The table below lists the surface energy, mean nearest-neighbour distance and work function of 18 films that contain platinum, calculated with PBE in VASP 6.6.1.

```
crystal        crystal structure    film  surface energy (J/m²)  mean nearest-neighbour distance (Å)  work function (eV)
MgPtO2(11-20)               R-3m   4.5 Å                    0.9                               1.9521                4.44
NiPtSi2(100)              Pmn2_1  10.6 Å                    1.6                               2.3284                4.87
PtIrSi2(010)              P2_1/m   7.2 Å                    1.8                               2.3582                4.84
NiPtSi(110)                I-4m2   3.9 Å                    1.5                               2.3693                5.11
AlNiPtAs(100)             Pmn2_1   7.4 Å                    1.2                               2.3879                4.70
PtRuSiGe(001)               P2_1  14.8 Å                    1.5                               2.3995                4.35
Pt2SiGe(010)              Pmc2_1  12.1 Å                    1.6                               2.4205                4.62
PtTeS(11-20)                P3m1   7.7 Å                    0.8                               2.4445                5.03
PdPtSi(110)         half-Heusler  10.1 Å                    1.2                               2.4458                5.03
FeNiPt(11-20)               P3m1   6.7 Å                    1.9                               2.4636                4.63
MnFeCoPt(110)               P4mm   6.1 Å                    1.9                               2.4834                4.78
CoPt(11-20)                 R-3m   5.4 Å                    1.9                               2.5055                4.86
Al4CuPt(110)                Cmme   8.9 Å                    1.1                               2.5220                4.48
CoNiPt(001)                 P2/m   6.4 Å                    1.3                               2.5303                4.99
Pt3Te4(10-11)               R-3m   3.4 Å                    0.4                               2.5889                5.01
SrPtAs(11-20)           P6_3/mmc   4.3 Å                    0.7                               2.6323                3.51
PtTe2(11-20)           CdI2 type   6.1 Å                    0.6                               2.6421                5.04
VPt2(001)                   Immm   4.2 Å                    2.2                               2.7347                5.47
```

Sorting by surface energy does not bring the mean nearest-neighbour distances into any recognisable pattern. Of all entries, VPt2(001) has the highest surface energy at 2.2 J/m², while Pt3Te4(10-11) has the lowest at 0.4 J/m². For the 3 entries that contain tellurium, the mean surface energy comes to 0.6 J/m². For the rest it is 1.5 J/m².